## Crystals of space group C2 that contain oxygen: net spin moment per atom, formation energy and band gap on the k-point mesh

Calculations with PBE+U in VASP were carried out for 9 crystals of space group C2 that contain oxygen. The table gives the resulting net spin moment per atom, formation energy and band gap on the k-point mesh. A gap below 0.1 eV counts as zero. The mean atomic mass is derived from the formula alone and does not come from the calculations.

| crystal | mean atomic mass (u) | net moment per atom (μB) | formation energy (eV/atom) | gap on the k-point mesh (eV) |
|---|---|---|---|---|
| Ba6Y2Co4O15 | 54.7 | 0.00 | −2.653 | 1.6 |
| V3Ni2SbO8 | 37.1 | 0.00 | −1.888 | 0.9 |
| Lu3V2Sb3O14 | 55.3 | 0.00 | −2.731 | 0.0 |
| Mn11ZnO16 | 33.1 | 0.18 | −2.037 | 1.3 |
| MnGa2As3O12 | 34.0 | 0.22 | −1.861 | 1.3 |
| Li6TiFe5O12 | 23.4 | 0.25 | −2.137 | 1.9 |
| Li2AlNi3O6 | 26.1 | 0.42 | −1.936 | 0.0 |
| Li5Fe7O12 | 25.7 | 0.54 | −1.876 | 1.8 |
| Li5Mn2Ni5O12 | 26.3 | 0.62 | −1.747 | 0.0 |

Averaged over the 4 crystals that contain lithium, the net spin moment per atom is 0.46 μB. For the others the average is 0.08 μB. The mean atomic mass and the net spin moment per atom tend to move in opposite directions: where the mean atomic mass is higher, the net spin moment per atom is mostly smaller. Li5Mn2Ni5O12 and Li6TiFe5O12 run against this tendency. Li5Mn2Ni5O12 has the higher mean atomic mass of the two (26.3 u against 23.4 u), yet its net spin moment per atom is larger (0.62 μB against 0.25 μB).